We calculated the net spin moment per atom and volume per atom of 10 crystals of space group P6_3/mmc with PBE+U in VASP 6.6.1 and give the results in the table. The mean atomic mass needs no calculation of the crystal. It is fixed by the chemical formula.

```
crystal     net moment per atom (μB)  mean atomic mass (u)  volume per atom (Å³)
Sr3Ti2MnO9                      0.20                  37.2                  12.3
Sr3ZrMn2O9                      0.00                  40.5                  12.9
K3FeNi2F9                       0.00                  30.8                  14.4
Rb3Mn2CoF9                      0.00                  39.7                  16.1
Gd2FeNi3                        1.95                  91.1                  16.1
Cs3MnZn2F9                      0.33                  50.4                  17.0
Cs2KCo2F9                       0.57                  42.4                  18.1
Gd2Ga3Ir                        2.43                 119.3                  19.4
Eu3Al3Ga2                       0.00                  84.5                  24.8
Gd9W3MoP                        4.96                 149.5                  25.7
```

In most cases a crystal whose net spin moment per atom is larger than another's also has a mean atomic mass that is higher. One case against the tendency: Sr3Ti2MnO9 has a net spin moment per atom of 0.20 μB and Eu3Al3Ga2 one of 0.00 μB, but the mean atomic mass of Sr3Ti2MnO9 (37.2 u) is lower than that of Eu3Al3Ga2 (84.5 u). Averaged over the 3 crystals that contain gadolinium, the net spin moment per atom is 3.11 μB. Over the rest it is 0.16 μB.